Ionisation energy, minimum direct gap and electron affinity for a set of films with (11-20) faces

This table holds calculated values of the ionisation energy, minimum direct gap and electron affinity for 8 films with (11-20) faces. All calculations used PBE+D4 and were run in CP2K. The crystal structures were relaxed beforehand with PBE, a different method from the one used for these values.

| crystal | crystal structure | film | ionisation energy (eV) | minimum direct gap (eV) | electron affinity (eV) |
|---|---|---|---|---|---|
| LuAlO3(11-20) | R3c | 7.9 Å | 6.112 | 3.6 | 2.54 |
| BaMg2P2(11-20) | P-3m1 | 8.8 Å | 4.197 | 1.5 | 2.71 |
| ZnHgTeSe(11-20) | R3m | 8.8 Å | 5.132 | 1.1 | 4.05 |
| AlGa3SbAs3(11-20) | P3m1 | 10.3 Å | 4.792 | 1.0 | 3.83 |
| CuSi2P3(11-20) | P3m1 | 3.7 Å | 5.499 | 1.0 | 4.65 |
| In2AsP(11-20) | R3m | 6.4 Å | 5.013 | 0.9 | 4.37 |
| AlGa2As3(11-20) | P3m1 | 6.1 Å | 5.000 | 0.7 | 4.64 |
| Al4GaP5(11-20) | R3m | 5.8 Å | 5.730 | 0.5 | 5.29 |

The electron affinity ranges from 2.54 eV for LuAlO3(11-20) to 5.29 eV for Al4GaP5(11-20). As a rule, the electron affinity tends to be smaller where the minimum direct gap is larger. Compare CuSi2P3(11-20) and In2AsP(11-20): CuSi2P3(11-20) has a larger minimum direct gap, 1.0 eV against 0.9 eV, and still its electron affinity of 4.65 eV is larger than the 4.37 eV of In2AsP(11-20). For the 3 entries that contain gallium, the electron affinity averages 4.59 eV. The remaining entries average 3.66 eV.